For 6 cerium vacancies, the maximum shift of a host atom and outward shift of the neighbours were calculated in VASP at the PBEsol level and are listed below.

```
crystal,crystal structure,defect,max. shift of a host atom (Å),mean outward shift of neighbours (Å)
Ce,fcc,"Ce vacancy, cell of 26 atoms",0.1,-0.09
CeCu2Si2,I4/mmm,"Ce vacancy, cell of 24 atoms",0.0,-0.01
CeAl2,cubic Laves,"Ce vacancy, cell of 23 atoms",0.1,-0.01
CeB6,Pm-3m,"Ce vacancy, cell of 27 atoms",0.0,-0.01
CeNiAs,P6_3/mmc,"Ce vacancy, cell of 23 atoms",0.1,0.01
CeO2,fluorite,"Ce vacancy, cell of 23 atoms",0.1,0.10
```

Outward shift of the neighbours ranges from -0.09 Å for the Ce vacancy in Ce up to 0.10 Å for the Ce vacancy in CeO2. Sorting by outward shift of the neighbours does not bring the maximum shifts of a host atom into any recognisable pattern.